# Crystals of four elements and their calculated volume per atom and formation energy

This table gives the volume per atom and formation energy of 9 crystals of four elements, as obtained from PBEsol calculations carried out in VASP.

| crystal | volume per atom (Å³) | formation energy (eV/atom) |
|---|---|---|
| Ga2Sb3As2P3 (R3m) | 26.63 | 0.090 |
| Mn3Co3AsP2 (P-6) | 11.31 | -0.563 |
| GaBSbN (R3m) | 15.04 | 0.025 |
| Lu2MoN2O2 (P-6m2) | 12.87 | -1.882 |
| Ag2Sb2TeSe3 (I4/mmm) | 23.73 | -0.109 |
| Mn4Cu4As3P (Amm2) | 12.83 | -0.061 |
| Mg2SnPb2S5 (R3m) | 22.03 | -0.850 |
| CuSi2SnO6 (C2/c) | 12.78 | -2.041 |
| RbAu3IN (P3m1) | 28.33 | 0.109 |

In most cases, a higher formation energy goes together with a larger volume per atom. Mn4Cu4As3P is an exception to this trend: its formation energy is higher than that of Mg2SnPb2S5 (-0.061 eV/atom against -0.850 eV/atom), yet its volume per atom is smaller (12.83 Å³ against 22.03 Å³). The largest volume per atom in the table belongs to RbAu3IN, with 28.33 Å³, and the smallest volume per atom to Mn3Co3AsP2, with 11.31 Å³.